For 18 crystals of space group F-43m, the degree of spin polarisation near the Fermi level and density of states near the Fermi level were calculated with PBE, using CP2K. The results are collected in the following table. The atomic positions and cells had been relaxed with PBEsol before the present calculations were made.

| crystal | degree of spin polarisation (%) | DOS within 0.2 eV of the Fermi level (states/eV per atom) |
|---|---|---|
| MnAgPtSn | 6.3 | 0.4 |
| MnAgPtPb | 21.7 | 0.4 |
| MnGaAgPt | 22.1 | 0.4 |
| MnNiAgGe | 1.1 | 0.4 |
| MnFeAgGe | 8.8 | 0.5 |
| KLiMoCl6 | 100.0 | 0.5 |
| MnInNiAu | 28.1 | 0.5 |
| YHfFe4 | 1.0 | 0.6 |
| MnInNiPt | 31.0 | 0.6 |
| YZrFe4 | 2.5 | 0.6 |
| YNbFe4 | 13.8 | 0.7 |
| YScFe4 | 9.3 | 0.9 |
| TiPt4Mo | 16.7 | 0.9 |
| ScHfMn4 | 45.6 | 1.1 |
| TiNi4Mo | 0.7 | 1.3 |
| TiCo4W | 17.6 | 1.5 |
| Co4WMo | 30.6 | 1.5 |
| NbCo4W | 14.2 | 1.6 |

- Among the crystals of the table, KLiMoCl6 had the highest degree of spin polarisation near the Fermi level, at 100.0 %, and TiNi4Mo the lowest, at 0.7 %.
- Across these crystals, the degree of spin polarisation near the Fermi level did not follow the density of states near the Fermi level in any recognisable way.
- The mean degree of spin polarisation near the Fermi level was 37.0 % for the 4 crystals that contain molybdenum and 15.9 % for the others.